Calculations with SevenNet-0 in SevenNet 0.13.0 provide the formation energy, volume per atom and density of the 9 crystals that contain potassium shown in the table below.

```
crystal,formation energy (eV/atom),volume per atom (Å³),density (g/cm³)
KTiTlF6 (P3m1),-2.9996,16.69,4.481
K3TaNb2O9 (P4mm),-2.5514,13.48,5.159
K3TaNb2O9 (Cmmm),-2.5468,13.27,5.239
KSmO2 (P6_3/mmc),-2.4747,20.33,4.523
KSrHfBiO6 (P4/nmm),-2.2498,14.82,6.837
KBiF6 (P4_2/mcm),-2.1751,18.88,3.980
KNbS3 (R3m),-0.9723,24.78,3.058
K2CuPbI6 (Fm-3m),-0.8944,42.77,4.311
K2Ba3Sr3 (R3m),0.0839,59.81,2.613
```

The formation energy and the volume per atom rise together in most cases, though not in every pair of crystals. K3TaNb2O9 (Cmmm) departs from this trend. Its formation energy is higher than that of KTiTlF6 (-2.5468 eV/atom against -2.9996 eV/atom), yet its volume per atom is smaller (13.27 Å³ against 16.69 Å³).